## On the volume per atom, net spin moment per atom and degree of spin polarisation near the Fermi level of crystals that contain vanadium

We calculated the volume per atom, net spin moment per atom and degree of spin polarisation near the Fermi level of 8 crystals that contain vanadium with LDA, using SIESTA, and the results are given below. The mean atomic mass was not a calculated result but followed from the formula.

```
crystal    structure  volume per atom (Å³)  mean atomic mass (u)  net moment per atom (μB)  degree of spin polarisation (%)
VMnZn6        P4/mmm                 12.52                  62.3                       0.2                             3.68
V3Te4           C2/m                 21.09                  94.7                       0.3                            10.52
VMoSeS3         P3m1                 17.18                  53.7                       0.1                            15.95
VMoTe2Se2      P-6m2                 21.67                  93.3                       0.2                            18.15
VSbTe4         P-6m2                 26.27                 113.9                       0.1                            28.03
VPt2Se6         C2/m                 19.67                 101.7                       0.1                            72.61
NbVO4           Cmmm                 10.52                  34.6                       0.3                            75.39
TaVO4           Cmmm                 10.54                  49.3                       0.3                            86.36
```

A larger volume per atom tended to go with a higher mean atomic mass. One exception was VMoTe2Se2: its volume per atom was larger than that of VPt2Se6 (21.67 Å³ against 19.67 Å³), yet its mean atomic mass was lower (93.3 u against 101.7 u). Averaged over the 3 crystals that contain tellurium, the volume per atom was 23.01 Å³, compared with 14.09 Å³ for the others.